The table lists density, Debye temperature and volume per atom for 8 crystals of space group Imm2. All values were calculated with MACE-MPA-0+D3(BJ) in MACE.

```
crystal     density (g/cm³)  elastic Debye temperature (K)  volume per atom (Å³)
Mg3Be2O5               2.95                          687.5                  9.63
HfTiSn2O8              6.83                          527.0                 11.98
Mg3Zn4O7               4.41                          453.6                 12.02
Ga2InN3                6.48                          491.9                 12.66
In2BP3                 4.58                          291.7                 20.16
Al4GaAs5               4.02                          349.0                 22.80
Al3BiAs2               4.83                          266.4                 25.19
In5Sb2As2P             5.48                          196.4                 30.25
```

The Debye temperature ranges from 196.4 K for In5Sb2As2P to 687.5 K for Mg3Be2O5. Debye temperature and volume per atom tend to move in opposite directions. A higher Debye temperature usually comes with a smaller volume per atom. The tendency does not always hold. For Ga2InN3, the Debye temperature is higher than for Mg3Zn4O7 (491.9 K against 453.6 K), and still its volume per atom is larger (12.66 Å³ against 12.02 Å³). Mean Debye temperature: 556.0 K for the 3 crystals that contain oxygen, 319.1 K for the others.